The following table gives calculated values of interlayer binding energy and minimum direct gap for 6 sheets that contain selenium. All values were obtained with r2SCAN+rVV10 in VASP 6.6.1.

```
crystal                                 form  binding energy of the two layers (J/m²)  minimum direct gap (eV)
PtSeS                 turned 180°, Se over S                                    0.171                    1.237
InSe              parallel, Se over a hollow                                    0.232                    1.519
ZrSeS                    parallel, S over Zr                                    0.242                    1.484
PtSe2                   parallel, Se over Pt                                    0.293                    1.343
BiSbTe2Se               parallel, Te over Se                                    0.295                    0.698
Ge2BiSbSe5  turned 180°, Se over a deeper Se                                    0.297                    0.575
```

- InSe stands at the upper end of the range, with a minimum direct gap of 1.519 eV, and Ge2BiSbSe5 at the lower end, with 0.575 eV.
- In general, the interlayer binding energy decreases as the minimum direct gap increases, although the correspondence is not strict.
- ZrSeS departs from this trend. Its minimum direct gap is larger than that of PtSeS (1.484 eV against 1.237 eV), yet its interlayer binding energy is higher (0.242 J/m² against 0.171 J/m²).